GPAW calculations at the PBEsol level were carried out for 7 crystals that contain oxygen, and the resulting density, effective hole mass, mean nearest-neighbour distance and band gap are tabulated below.

```
crystal    structure  density (g/cm³)  hole mass (mₑ)  mean nearest-neighbour distance (Å)  band gap (eV)
Cd4SiGeO8       P3m1              6.0            1.36                                1.885          1.032
TiZnO3          Imma              5.3            1.20                                1.932          1.885
ZrSnPb2O6        R3m              8.5            0.86                                2.112          2.920
Sr2HfSnO6       P4/m              7.0            1.13                                2.167          3.573
CaO        rock salt              3.4            0.84                                2.389          3.583
LaYTa2O8          C2              7.8            2.08                                1.978          3.907
HfSi2CO8          P3              3.4            2.53                                1.550          4.835
```

- Where the mean nearest-neighbour distance is larger, the effective hole mass is, as a rule, smaller.
- An exception is formed by Sr2HfSnO6 and ZrSnPb2O6: the mean nearest-neighbour distance of Sr2HfSnO6 (2.167 Å) is larger than that of ZrSnPb2O6 (2.112 Å), yet its effective hole mass (1.13 mₑ) is larger than that of ZrSnPb2O6 (0.86 mₑ).
- The largest mean nearest-neighbour distance in the table is found for CaO (2.389 Å), the smallest for HfSi2CO8 (1.550 Å).

Some of these crystals exist only on paper, and calculations of this kind do not show whether all of them can be made.